# Calculated lattice parameter c and Drude plasma energy of crystals of space group P-3m1 that contain nitrogen

Using PBEsol in the unnamed code, we calculated the lattice parameter c and Drude plasma energy of 16 crystals of space group P-3m1 that contain nitrogen, and the results are collected in the table below.

| crystal | c (Å) | Drude plasma energy (eV) |
|---|---|---|
| Zr2HfN3 | 7.868 | 8.20 |
| Zr2NbN3 | 7.755 | 8.05 |
| ZrHf2CN2 | 7.888 | 7.31 |
| Hf2TiN3 | 7.599 | 7.29 |
| HfTi2N3 | 7.425 | 6.79 |
| HfTi2CN2 | 7.469 | 6.08 |
| ZrSi2N3 | 7.834 | 5.92 |
| Zr2NbCN2 | 7.813 | 5.92 |
| Hf2TiCN2 | 7.659 | 5.90 |
| Zr2TaC2N | 7.867 | 5.87 |
| HfTaN2 | 5.813 | 5.44 |
| HfV2N3 | 7.204 | 5.37 |
| Hf2TiC2N | 7.730 | 5.16 |
| Zr2RuN3 | 7.085 | 4.89 |
| Hf2CN | 5.459 | 4.56 |
| Zr2CN | 5.507 | 4.39 |

The lattice parameter c and the Drude plasma energy move together for most of these crystals, a larger lattice parameter c generally coming with a higher Drude plasma energy. The trend is not without exceptions. The lattice parameter c of Zr2TaC2N is larger than that of Hf2TiN3, 7.867 Å compared with 7.599 Å, but the Drude plasma energy of Zr2TaC2N is lower: 5.87 eV against 7.29 eV. Another pair that goes against the trend is Hf2TiC2N and HfTi2N3. Although Hf2TiC2N has a larger lattice parameter c (7.730 Å, against 7.425 Å for HfTi2N3), its Drude plasma energy is lower: 5.16 eV as opposed to 6.79 eV. The lattice parameter c of Zr2NbN3 (7.755 Å) is close to that of ZrSi2N3 (7.834 Å), but the Drude plasma energy is not: 8.05 eV for Zr2NbN3, 5.92 eV for ZrSi2N3. Calculations of this type do not settle whether every crystal listed here can be made, and some of them are purely hypothetical.